Films with (100) faces: calculated minimum direct gap, electron affinity and ionisation energy

This table collects the minimum direct gap, electron affinity and ionisation energy of 12 films with (100) faces. Each value was calculated in GPAW with LDA. Structural relaxation preceded these calculations and was performed with r2SCAN.

```
crystal        crystal structure             film  minimum direct gap (eV)  electron affinity (eV)  ionisation energy (eV)
BPS4(100)                    I-4           10.6 Å                    2.245                    3.23                    5.31
AlGa2P3(100)                  C2           17.3 Å                    1.063                    4.53                    5.59
AlIn2As3(100)              I-4m2            8.4 Å                    0.940                    4.25                    5.19
Si2Sn(100)                 I-4m2  4.1 Å, H-capped                    1.275                    3.67                    4.94
Ga3Sb2As(100)              I-4m2            4.2 Å                    0.717                    4.31                    5.02
Cd2TeSe(100)              P4/nmm            8.3 Å                    0.897                    4.14                    5.04
ZnSn2O3(100)                C2/m           13.3 Å                    1.787                    3.25                    4.89
GaAlAs2(100)              Pmn2_1           10.1 Å                    0.781                    4.56                    5.34
GaTlSe2(100)              I4/mcm            4.0 Å                    0.809                    5.01                    5.82
InI(100)                    Cmcm            9.5 Å                    1.774                    3.63                    5.40
AlGa2As3(100)               Imm2            4.0 Å                    1.805                    3.90                    5.60
Ga2Te5(100)                 I4/m           11.8 Å                    1.071                    4.68                    5.61
```

The largest electron affinity in the table belongs to GaTlSe2(100) (5.01 eV), the smallest to BPS4(100) (3.23 eV). For most pairs of crystals, the one with the larger electron affinity has the smaller minimum direct gap. The trend does not hold for Ga2Te5(100) and Ga3Sb2As(100). Although the electron affinity of Ga2Te5(100) is larger, at 4.68 eV compared with 4.31 eV, its minimum direct gap is larger: 1.071 eV against 0.717 eV. Averaged over the 6 crystals that contain gallium, the electron affinity is 4.50 eV. For the remaining crystals the mean is 3.69 eV.